# Crystals of four elements: elastic constant C13, elastic constant C33 and elastic constant C44

Calculated values of elastic constant C13, elastic constant C33 and elastic constant C44 are tabulated for 15 crystals of four elements. The method is MACE-MPA-0 and the program MACE.

| crystal | C13 (GPa) | C33 (GPa) | C44 (GPa) |
|---|---|---|---|
| Al2In3As4P (R3m) | 35.9 | 115 | 21.4 |
| LiCdPO4 (I-4) | 46.0 | 67 | 28.1 |
| MgCuSeS (P3m1) | 40.3 | 75 | 7.2 |
| AlGa3Ag4O8 (P-3m1) | 67.6 | 425 | 28.2 |
| HfGaNi2As (I4mm) | 135.5 | 215 | 50.4 |
| Mn2CdSnO6 (R3) | 104.7 | 228 | 48.0 |
| BaMgPCl (P4/nmm) | 25.1 | 82 | 9.3 |
| Ca2Li2Mg2O5 (P-3m1) | 60.9 | 232 | 86.0 |
| CdPbSeS (R3m) | 35.8 | 73 | 19.2 |
| Fe2NiCuPt4 (P4/mmm) | 180.7 | 254 | 107.3 |
| ZrMoSiN (R3m) | 86.7 | 81 | 45.9 |
| TiCo3Ru3Mo (P-4m2) | 184.0 | 324 | 126.2 |
| Cs4ZnAsP (R3m) | 6.2 | 24 | 0.3 |
| TaWSiC (R3m) | 129.5 | 240 | 39.7 |
| Al4BiAs3O12 (R3m) | 16.7 | 148 | 5.6 |

The extremes of elastic constant C44 are TiCo3Ru3Mo with 126.2 GPa and Cs4ZnAsP with 0.3 GPa. Where the elastic constant C13 is higher, the elastic constant C44 is mostly higher too. The tendency does not hold for TaWSiC and Ca2Li2Mg2O5. Although TaWSiC has the higher elastic constant C13 of the two (129.5 GPa, 60.9 GPa), its elastic constant C44 of 39.7 GPa is lower than the 86.0 GPa of Ca2Li2Mg2O5. The 4 crystals that contain phosphorus have a mean elastic constant C44 of 14.8 GPa. The others average 51.2 GPa.

Calculations of this sort leave open whether all these crystals can be made. Some have so far existed only on paper.